We calculated the density and mean nearest-neighbour distance of 14 crystals of space group R3 that contain oxygen with PET-MAD-S 1.6+D3(BJ) in UPET, and the table collects the results. The formula alone fixes the mean atomic mass, so this column is not a calculated result.

| crystal | mean atomic mass (u) | density (g/cm³) | mean nearest-neighbour distance (Å) |
|---|---|---|---|
| V2CuHO6 | 26 | 4.796 | 1.673 |
| Na2ZrMoO6 | 33 | 4.581 | 2.005 |
| NaLiNb2O6 | 31 | 4.609 | 1.945 |
| NaLiTaNbO6 | 40 | 5.936 | 1.958 |
| AlGa2InO6 | 38 | 6.262 | 1.927 |
| V2AgHO6 | 31 | 4.836 | 1.692 |
| InCuSi2O6 | 33 | 5.713 | 1.825 |
| ScAl2BiO6 | 40 | 6.545 | 1.946 |
| Li2BiSbO6 | 44 | 6.809 | 1.969 |
| Li2TiMoO6 | 25 | 4.275 | 1.848 |
| GaIn3O6 | 51 | 7.191 | 2.040 |
| Li2TaNbO6 | 38 | 6.157 | 1.917 |
| NaLiTiMoO6 | 27 | 4.186 | 1.879 |
| Ti3Cu2P6TeO24 | 27 | 3.544 | 1.618 |

The mean nearest-neighbour distance ranges from 1.618 Å for Ti3Cu2P6TeO24 to 2.040 Å for GaIn3O6. The mean nearest-neighbour distance and the mean atomic mass tend to rise together: a larger mean nearest-neighbour distance usually means a higher mean atomic mass. For Na2ZrMoO6 and ScAl2BiO6, the mean nearest-neighbour distance is 2.005 Å and 1.946 Å, and the mean atomic mass is 33 u and 40 u. Here the crystal with the larger mean nearest-neighbour distance has the lower mean atomic mass, against the tendency.